For 12 crystals of space group P6/mmm that contain zinc, density and volume per atom were calculated with MACE 0.3.16 at the MACE-MPA-0 level, and the results are collected below. Mean atomic masses were taken from the formulas, not from the calculations.

\begin{tabular}{lrrr}
\hline
crystal & density (g/cm³) & volume per atom (Å³) & mean atomic mass (u) \\
\hline
CaZn2 & 4.29 & 22.066 & 56.95 \\
ScZn5 & 6.45 & 15.962 & 61.98 \\
Cs2Zn3N2O & 3.58 & 29.343 & 63.25 \\
LaZn3Si2 & 5.94 & 18.225 & 65.20 \\
YZn5 & 6.78 & 16.977 & 69.30 \\
Cs2Zn3SeN2 & 3.95 & 29.880 & 71.12 \\
Cs2Zn3TeN2 & 4.25 & 30.155 & 77.20 \\
CeZn5 & 7.29 & 17.737 & 77.84 \\
PrZn5 & 7.24 & 17.875 & 77.97 \\
ErZn5 & 8.24 & 16.595 & 82.36 \\
LaZn2 & 6.44 & 23.166 & 89.89 \\
Zn3Tl2TeN2 & 6.23 & 25.343 & 95.06 \\
\hline
\end{tabular}

- With some exceptions, the crystals whose density is higher show a smaller volume per atom.
- For CeZn5 and ScZn5, things go the other way: CeZn5 leads in density with 7.29 g/cm³ against 6.45 g/cm³, but its volume per atom is larger, at 17.737 Å³ compared with 15.962 Å³.
- Although CeZn5 has the larger volume per atom, it is the denser of the two, because its atoms are heavier on average: 77.84 u against 61.98 u for ScZn5. Density is mean atomic mass over volume per atom, so this accounts for the difference.
- In the comparison of Cs2Zn3TeN2 with Cs2Zn3N2O, we found a further exception. Here Cs2Zn3TeN2 has the higher density (4.25 g/cm³ versus 3.58 g/cm³ for Cs2Zn3N2O), and still its volume per atom is larger (30.155 Å³ versus 29.343 Å³).
- The higher density of Cs2Zn3TeN2 compared with Cs2Zn3N2O comes from the mean atomic mass, 77.20 u against 63.25 u. That outweighs the larger volume per atom of Cs2Zn3TeN2, since density is mean atomic mass divided by volume per atom.
- The 3 crystals that contain caesium have a mean volume per atom of 29.793 Å³, and the others one of 19.327 Å³.
- Similar densities do not mean similar volumes per atom, as ScZn5 and LaZn2 show with 6.45 g/cm³ and 6.44 g/cm³ against 15.962 Å³ and 23.166 Å³.
- For volume per atom, the range runs from 15.962 Å³ for ScZn5 up to 30.155 Å³ for Cs2Zn3TeN2.